Using GPAW 26.7.0, PBEsol calculations were carried out for 15 elemental crystals. The table holds their calculated density of states near the Fermi level, basal-plane Drude plasma energy and volume per atom.

```
crystal        DOS within 0.2 eV of the Fermi level (states/eV per atom)  basal-plane Drude plasma energy (eV)  volume per atom (Å³)
Na (bcc)                                                             0.5                                   6.0                 36.25
Y (P6_3/mmc)                                                         1.5                                   3.4                 30.77
Sn (I4_1/amd)                                                        0.5                                   9.4                 26.68
Zr (hcp)                                                             1.0                                   4.0                 22.37
Cd (P6_3/mmc)                                                        0.3                                   8.0                 20.64
Li (bcc)                                                             0.5                                   6.7                 20.43
Ta (bcc)                                                             1.3                                   9.1                 17.70
Nb (bcc)                                                             1.5                                   9.5                 17.45
Ag (P6_3/mmc)                                                        0.3                                   8.9                 16.67
Al (I4/mmm)                                                          0.4                                  12.3                 16.26
Si (I4_1/amd)                                                        0.4                                  10.6                 15.08
Re (hcp)                                                             0.8                                   7.1                 14.55
Ir (P4_2/mnm)                                                        1.1                                   5.9                 14.25
Ir (hcp)                                                             1.2                                   8.7                 14.09
Be (hcp)                                                             0.1                                   6.1                  7.97
```

The highest basal-plane Drude plasma energy in the table belonged to Al (12.3 eV), the lowest to Y (3.4 eV). Sorting by the basal-plane Drude plasma energy did not bring the volume per atom into any clear order here. The basal-plane Drude plasma energy hardly differed between Na (6.0 eV) and Ir (P4_2/mnm) (5.9 eV), while the volume per atom did: 36.25 Å³ against 14.25 Å³.